Comparing tantalum vacancies by density of states near the Fermi level, defect formation energy and maximum shift of a host atom

The table below lists the density of states near the Fermi level, defect formation energy and maximum shift of a host atom of 11 tantalum vacancies, all calculated with PBEsol in VASP 6.6.1.

| crystal | crystal structure | defect | DOS within 0.4 eV of the Fermi level (states/eV per atom) | defect formation energy (eV) | max. shift of a host atom (Å) |
|---|---|---|---|---|---|
| Ta3CN2 | Pmm2 | Ta vacancy (site 1 of 4), cell of 23 atoms | 0.331 | 5.7 | 0.23 |
| Ta2Si | I4/mcm | Ta vacancy, cell of 23 atoms | 0.579 | 3.2 | 0.18 |
| Ta2NbWC4 | P3m1 | Ta vacancy (site 1 of 2), cell of 31 atoms | 0.255 | 5.3 | 0.17 |
| Ta | bcc | Ta vacancy, cell of 31 atoms | 1.181 | 3.0 | 0.15 |
| TaC | P6_3mc | Ta vacancy (site 1 of 3), cell of 35 atoms | 0.384 | 4.5 | 0.14 |
| TaWSiC | C2/m | Ta vacancy (16-fold site), +1.2% biaxial strain in the (001) plane, cell of 23 atoms | 0.402 | 1.8 | 0.13 |
| Ta3Nb2C5 | C2/m | Ta vacancy (site 2 of 2), cell of 29 atoms | 0.280 | 4.4 | 0.12 |
| TaN | P-62m | Ta vacancy (6-fold site), cell of 35 atoms | 0.196 | 4.0 | 0.10 |
| Hf2TaNbC4 | P2/m | Ta vacancy, cell of 31 atoms | 0.249 | 6.9 | 0.09 |
| HfTa2C3 | P-3m1 | Ta vacancy, cell of 23 atoms | 0.253 | 5.9 | 0.07 |
| ZrTaB4 | P6/mmm | Ta vacancy, cell of 23 atoms | 0.130 | 2.8 | 0.05 |

- A higher density of states near the Fermi level mostly comes with a larger maximum shift of a host atom.
- Not every crystal fits. The Ta vacancy in Ta has a density of states near the Fermi level of 1.181 states/eV per atom and the Ta vacancy in Ta3CN2 one of 0.331 states/eV per atom, so the density of states near the Fermi level of the Ta vacancy in Ta is higher. Yet the maximum shift of a host atom of the Ta vacancy in Ta is smaller: 0.15 Å against 0.23 Å.
- Of all the crystals here, the Ta vacancy in Ta has the highest density of states near the Fermi level (1.181 states/eV per atom) and the Ta vacancy in ZrTaB4 the lowest (0.130 states/eV per atom).
- A similar density of states near the Fermi level does not guarantee a similar maximum shift of a host atom. The Ta vacancy in Ta2NbWC4 and the Ta vacancy in HfTa2C3 are close in density of states near the Fermi level (0.255 states/eV per atom and 0.253 states/eV per atom) yet differ clearly in maximum shift of a host atom (0.17 Å and 0.07 Å).

The defect energies are for neutral defects, with atoms exchanged with the pure elements.